### Calculated mean nearest-neighbour distance, density and formation energy of crystals that contain nitrogen

Table entries give the mean nearest-neighbour distance, density and formation energy for 11 crystals that contain nitrogen. These values come from r2SCAN calculations carried out in VASP. The mean atomic mass is determined by the formula and does not depend on the calculations.

```
crystal,mean nearest-neighbour distance (Å),density (g/cm³),mean atomic mass (u),formation energy (eV/atom)
BaTaNO2 (P4/mmm),2.22,8.742,72.86,-2.6194
Hf4CN3 (Pm-3m),2.27,13.617,96.00,-1.8329
Ti4NbN5 (C2/m),2.11,6.019,35.44,-1.8170
Hf8N5 (P-4m2),2.21,13.531,115.23,-1.5583
Zr2CN (Pnma),2.32,6.875,52.12,-1.3929
TaNbVN3 (Amm2),2.16,10.015,61.14,-1.3190
Y2AlInN4 (Pmm2),2.25,6.150,46.96,-1.1949
H4BrN (P-43m),1.27,2.522,16.32,-0.6170
ZnH8Br2N4 (C2/m),1.30,3.104,19.29,-0.4182
Ga8P3N5 (P3m1),2.05,5.189,45.05,-0.3701
AlGa4As3N2 (R3m),2.17,5.235,55.87,-0.3060
```

The formation energy and the density tend to move in opposite directions. TaNbVN3 and Ti4NbN5 run against this tendency. TaNbVN3 has the higher formation energy (-1.3190 eV/atom against -1.8170 eV/atom), yet its density is higher (10.015 g/cm³ against 6.019 g/cm³).

Hf4CN3 and Ti4NbN5 have nearly the same formation energy, at -1.8329 eV/atom and -1.8170 eV/atom. Their densities, however, differ clearly: 13.617 g/cm³ and 6.019 g/cm³. The formation energy ranges from -2.6194 eV/atom for BaTaNO2 to -0.3060 eV/atom for AlGa4As3N2.